This memo collects calculated estimated Vickers hardness, minimum direct gap, Debye temperature and longitudinal speed of sound for 6 crystals of four elements. The calculations were run with GFN1-xTB in tblite 0.8.0.

| crystal | structure | estimated Vickers hardness (GPa) | minimum direct gap (eV) | elastic Debye temperature (K) | longitudinal speed of sound (km/s) |
|---|---|---|---|---|---|
| AlB3P2N2 | Cm | 14 | 0.84 | 853.17 | 9.884 |
| GaB3P2N2 | Cm | 12 | 0.90 | 697.23 | 8.435 |
| SiGe7Sn2C10 | C2 | 15 | 2.38 | 588.89 | 7.109 |
| B4SbAsP2 | Pmm2 | 17 | 1.14 | 687.00 | 7.999 |
| B3AsPN | Cm | 17 | 0.40 | 808.73 | 9.410 |
| B8SbAsP6 | Amm2 | 19 | 1.66 | 801.31 | 9.108 |

Of the crystals in the table, SiGe7Sn2C10 has the largest minimum direct gap, at 2.38 eV, and B3AsPN has the smallest, at 0.40 eV. The Debye temperature and the minimum direct gap mostly move in opposite directions. A crystal with a higher Debye temperature usually has a smaller minimum direct gap. Comparing AlB3P2N2 with B3AsPN shows an exception. The Debye temperature of AlB3P2N2 is higher (853.17 K against 808.73 K), while its minimum direct gap is larger (0.84 eV against 0.40 eV). Splitting the table by whether the crystals contain nitrogen gives 3 crystals with a mean minimum direct gap of 0.71 eV, and a mean of 1.73 eV for the rest.